## Crystals of space group I4mm and their calculated formation energy and mean nearest-neighbour distance

The following table covers 11 crystals of space group I4mm. Their formation energy and mean nearest-neighbour distance are not measured values but results of PBE calculations that I carried out with GPAW.

```
crystal     formation energy (eV/atom)  mean nearest-neighbour distance (Å)
CoNiMo                          0.0561                                2.534
ZrWO5                          -2.5720                                1.878
BaCdPbO4                       -1.2529                                2.183
BaGaNi2Si                      -0.4334                                2.537
NbWMo                          -0.0935                                2.759
TaVS5                          -0.4394                                2.240
LaInPdO4                       -1.6795                                2.169
AlCuRu                         -0.1630                                2.563
Hf3TiCN3                       -1.5284                                2.224
Cu2AgAuSn2                     -0.0295                                2.726
FeCoPt                         -0.0699                                2.521
```

As a tendency, the mean nearest-neighbour distance and the formation energy rise together: the crystals whose mean nearest-neighbour distance is larger are mostly those whose formation energy is higher. NbWMo does not fit this tendency: its mean nearest-neighbour distance is larger than that of CoNiMo (2.759 Å against 2.534 Å), yet its formation energy is lower (-0.0935 eV/atom against 0.0561 eV/atom). The mean nearest-neighbour distance ranges from 1.878 Å for ZrWO5 to 2.759 Å for NbWMo. The mean nearest-neighbour distance does not separate TaVS5 and Hf3TiCN3 (2.240 Å against 2.224 Å), but the formation energy does, at -0.4394 eV/atom and -1.5284 eV/atom.